## Calculated band gap, volume per atom and density of crystals that contain nitrogen

The band gap, volume per atom and density of 9 crystals that contain nitrogen have been calculated with SCAN, using GPAW. The results are collected in the following table.

| crystal | band gap (eV) | volume per atom (Å³) | density (g/cm³) |
|---|---|---|---|
| GaAl3N4 (Pm-3m) | 2.412 | 8.6 | 4.992 |
| GaN (rock salt) | 0.966 | 9.4 | 7.369 |
| Sc2AlN3 (P-3m1) | 0.833 | 10.3 | 4.265 |
| AlN (wurtzite) | 4.936 | 10.4 | 3.271 |
| ZrMoN2 (P-6m2) | 0.000 | 11.0 | 8.086 |
| GaAlN2 (P3m1) | 3.328 | 11.1 | 4.681 |
| HfN (rock salt) | 0.000 | 11.4 | 13.964 |
| AlGaIn2N4 (P3m1) | 0.966 | 13.2 | 6.016 |
| NaTiCuN2 (P-4m2) | 1.306 | 13.8 | 3.920 |

Averaged over the 5 crystals that contain aluminium, the band gap is 2.495 eV, while the remaining crystals average 0.568 eV. Crystals with a larger band gap tend to have a lower density. Against the trend, a larger band gap is found for GaAl3N4 than for Sc2AlN3 (2.412 eV and 0.833 eV), whereas the density of GaAl3N4 is higher: 4.992 g/cm³, compared with 4.265 g/cm³.